**Effective electron mass, effective hole mass and band gap in crystals that contain gallium**

Using GLLB-SC as implemented in GPAW, the effective electron mass, effective hole mass and band gap were computed for 10 crystals that contain gallium. The table summarizes these values. All structures had first been relaxed using r2SCAN, and these calculations start from the relaxed geometries.

| crystal | structure | electron mass (mₑ) | hole mass (mₑ) | band gap (eV) |
|---|---|---|---|---|
| Ga3Ru | P4_2/mnm | 0.77 | 0.275 | 0.6 |
| GaAlP2 | R3m | 0.33 | 0.299 | 2.6 |
| Ga2O3 | R-3c | 0.27 | 1.531 | 4.9 |
| SrGa2Te4 | Cccm | 0.25 | 0.309 | 1.1 |
| AlGaIn2N4 | Pm | 0.15 | 0.433 | 1.6 |
| AlGa2In3P6 | Pm | 0.14 | 0.279 | 2.1 |
| AlGaIn2AsP3 | Amm2 | 0.13 | 0.233 | 1.5 |
| GaAlAs2 | R3m | 0.08 | 0.181 | 1.6 |
| GaAs | wurtzite | 0.05 | 0.126 | 1.0 |
| AlGa3Sb4 | P3m1 | 0.04 | 0.074 | 0.3 |

In this set, Ga2O3 stands at the top in effective hole mass, with 1.531 mₑ, and AlGa3Sb4 at the bottom, with 0.074 mₑ. Crystals with a larger effective hole mass tend to have a larger effective electron mass as well, although the relation is not strict.

The comparison of AlGaIn2N4 with Ga3Ru runs against this pattern. Although AlGaIn2N4 has a larger effective hole mass (0.433 mₑ versus 0.275 mₑ), its effective electron mass of 0.15 mₑ is smaller than that of Ga3Ru (0.77 mₑ). The crystals Ga3Ru and AlGa2In3P6 have nearly the same effective hole mass (0.275 mₑ and 0.279 mₑ), but clearly different values of effective electron mass (0.77 mₑ and 0.14 mₑ).